We calculated the band gaps of 7 crystals of space group R-3m that contain nitrogen with WC, using GPAW 26.7.0, and the results are collected in the table. For the structures themselves we relied on a previous relaxation with PBE. Unlike the other columns, the mean atomic mass needs no calculation beyond the chemical formula.

| crystal | mean atomic mass (u) | band gap (eV) |
|---|---|---|
| InAlN2 | 42.45 | 1.659 |
| Hf5GeN8 | 76.94 | 0.491 |
| Si5GeN8 | 23.22 | 2.286 |
| YInN2 | 57.94 | 1.401 |
| Mn3SnN | 59.51 | 0.000 |
| ScAlN2 | 24.99 | 0.717 |
| ScInN2 | 46.95 | 1.822 |

Of all the crystals listed, Si5GeN8 has the largest band gap (2.286 eV) and Mn3SnN the smallest (0.000 eV). There is an inverse tendency here: a higher mean atomic mass usually comes with a smaller band gap. The tendency does not always hold. For ScInN2 the mean atomic mass is 46.95 u, for ScAlN2 it is 24.99 u. The band gap of ScInN2 is 1.822 eV, which is larger than the 0.717 eV of ScAlN2.